### The band gaps of crystals of space group Pmn2_1

The band gaps of 6 crystals of space group Pmn2_1 were calculated with G0W0@PBE by means of VASP. The values are reported in the table below. All calculations were performed on structures that had been relaxed with r2SCAN beforehand. The column of mean atomic masses is derived from the formulae and does not depend on the calculations.

| crystal | mean atomic mass (u) | band gap (eV) |
|---|---|---|
| AlSbAs2 | 75 | 1.2 |
| Ga2AsP | 61 | 1.8 |
| In2SeS | 85 | 1.9 |
| Al2AsP | 40 | 2.1 |
| ScInN2 | 47 | 2.3 |
| GaHO2 | 26 | 5.4 |

At one end of the range lies GaHO2, with a band gap of 5.4 eV, and at the other end lies AlSbAs2, with a band gap of 1.2 eV. In general, a larger band gap is accompanied by a lower mean atomic mass, although the relation is not strict.

An exception is provided by In2SeS and AlSbAs2. The band gap is larger for In2SeS, at 1.9 eV compared with 1.2 eV, yet the mean atomic mass of In2SeS is higher, at 85 u compared with 75 u. The 3 crystals that contain arsenic have a mean band gap of 1.7 eV, while the mean for the remaining crystals is 3.2 eV.